# Crystals that contain silicon: elastic constant C12 and mean nearest-neighbour distance

In the following table I have gathered the elastic constant C12 and mean nearest-neighbour distance of 8 crystals that contain silicon, which were obtained from PBE calculations carried out in the unnamed plane-wave code.

| crystal | structure | C12 (GPa) | mean nearest-neighbour distance (Å) |
|---|---|---|---|
| Ta2SiC | P4/mmm | 196 | 2.41 |
| NiSi | P2_13 | 163 | 2.37 |
| MnAlCoSi | F-43m | 139 | 2.44 |
| Cr3Si | Pm-3n | 129 | 2.32 |
| Zn4SiGeO8 | I-4 | 107 | 1.79 |
| Si5C | P3m1 | 51 | 2.14 |
| Li2CdSiS4 | I-4 | 27 | 2.28 |
| Si3Sn | P-4m2 | 24 | 2.45 |

The two ends of the range of mean nearest-neighbour distance are Si3Sn, with the largest mean nearest-neighbour distance of 2.45 Å, and Zn4SiGeO8, with the smallest mean nearest-neighbour distance of 1.79 Å. For these crystals, the mean nearest-neighbour distance and the elastic constant C12 vary without any clear connection to each other. With a mean nearest-neighbour distance of 2.44 Å, MnAlCoSi is very close to Si3Sn at 2.45 Å, yet the elastic constant C12 of MnAlCoSi is 139 GPa compared with 24 GPa for Si3Sn.